Crystals of space group P2/c that contain oxygen: density, lattice parameter b and lattice parameter a

We calculate the density, lattice parameter b and lattice parameter a of 10 crystals of space group P2/c that contain oxygen with PET-OMat-S, using UPET 0.3.1, and collect the results in the table below.

```
crystal  density (g/cm³)  b (Å)  a (Å)
MnWO4              6.869  5.850  4.884
MgWO4              6.577  5.745  4.740
ScTaO4             6.710  5.748  4.837
TaFeO4             7.405  5.684  4.684
LuTaO4             9.249  5.745  5.005
HfSiO4             6.618  5.340  5.287
YTaO4              7.325  5.554  5.141
ZnWO4              7.497  5.803  4.745
DyTaO4             8.970  5.527  5.143
NdTaO4             7.966  5.670  5.270
```

- At the top of the range for lattice parameter a stands HfSiO4 with 5.287 Å. At the bottom stands TaFeO4 with 4.684 Å.
- As a rule, where the lattice parameter b is larger, the lattice parameter a is smaller.
- One departure is seen for MnWO4, whose lattice parameter b of 5.850 Å is larger than the 5.684 Å of TaFeO4, while its lattice parameter a of 4.884 Å is larger than the 4.684 Å of TaFeO4.
- Averaging the lattice parameter a gives 4.790 Å over the 3 crystals that contain tungsten and 5.052 Å over the others.